Band gaps computed for crystals of space group I-4m2 that contain silicon

Listed below are the band gaps of 16 crystals of space group I-4m2 that contain silicon, as calculated using r2SCAN and the GPAW 26.7.0 code. The mean atomic mass was obtained from the formula and not from the calculations.

```
crystal      mean atomic mass (u)  band gap (eV)
Si2GeSnC2                      45           0.00
CoNi2Pt3Si3                    94           0.00
SiGe4Sn                        73           0.20
CoNi2Pd3Si3                    64           0.00
TaAlSiGeO8                     36           4.30
ScNbSi2O8                      27           3.38
YNbSi2O8                       30           3.13
Si2Ge                          43           0.74
Si2Sn                          58           0.43
SiSn                           73           0.00
PdPtSi                        110           0.00
LaNbSi2O8                      35           2.68
TiSi                           38           0.00
SiGe5                          65           0.67
Hf2WSiO8                       58           0.00
Si4SnC5                        29           1.46
```

Along the series ScNbSi2O8 3.38 eV, YNbSi2O8 3.13 eV, LaNbSi2O8 2.68 eV, in which a single element is replaced by its heavier congener, the band gap falls monotonically. As a rule, though not without exceptions, crystals whose mean atomic mass is higher have a smaller band gap. An exception is SiGe5: its mean atomic mass (65 u) is higher than that of TiSi (38 u), yet its band gap (0.67 eV) is larger than that of TiSi (0.00 eV). SiGe4Sn and Si2GeSnC2 likewise do not follow the tendency. With 73 u, the mean atomic mass of SiGe4Sn is higher than the 45 u of Si2GeSnC2, but its band gap (0.20 eV) is larger than that of Si2GeSnC2 (0.00 eV). Separating the 3 crystals that contain niobium from the others gives mean values of the band gap of 3.06 eV and 0.60 eV, respectively.